## A comparison of densities of states near the Fermi level across crystals that contain nickel

Here we consider 20 crystals that contain nickel and report their densities of states near the Fermi level, which were calculated at the optB88-vdW level with SIESTA 5.4.2. The structures used here had previously been relaxed with PBE. The column for mean atomic mass is derived from the chemical formula rather than from the calculations.

```
crystal	mean atomic mass (u)	DOS within 0.2 eV of the Fermi level (states/eV per atom)
Ni3IrSi2Ge2 (I4mm)	71.22	0.236
Ni2SiGe (Pmn2_1)	54.53	0.277
NiMoP2 (P6_3/mmc)	54.15	0.311
Ni4SiGe3 (Pm)	60.09	0.320
Ni3PdGe4 (Pm)	71.63	0.347
AlNi2As (Pmc2_1)	54.82	0.386
NiRe3 (P6_3/mmc)	154.33	0.426
CoNiSiGe (P2_1/m)	54.59	0.428
Ni3Cu3Sn2 (R-3m)	75.52	0.451
Al2Ni (P2_1/m)	37.55	0.457
Zr2Ni2PtRuSi4 (C222)	70.83	0.496
Zr2Ni2IrRuSi4 (C222)	70.55	0.520
MnNiAs2 (P-3m1)	65.87	0.601
NiPtTe2 (P-3m1)	127.24	0.660
Mn2Ni2N (Cmmm)	48.25	0.741
FeNi3 (Cu3Au type)	57.98	0.746
FeNi4 (C2/m)	58.12	1.253
Co3Ni4Cu (P2/m)	59.39	1.279
Ni3Pt (P2/m)	92.79	1.409
Ni5Pt (P2/m)	81.42	1.681
```

Within this table, the density of states near the Fermi level and the mean atomic mass show no clear relation to each other. The mean density of states near the Fermi level is 1.062 states/eV per atom among the 4 crystals that contain platinum and 0.549 states/eV per atom among the remaining ones.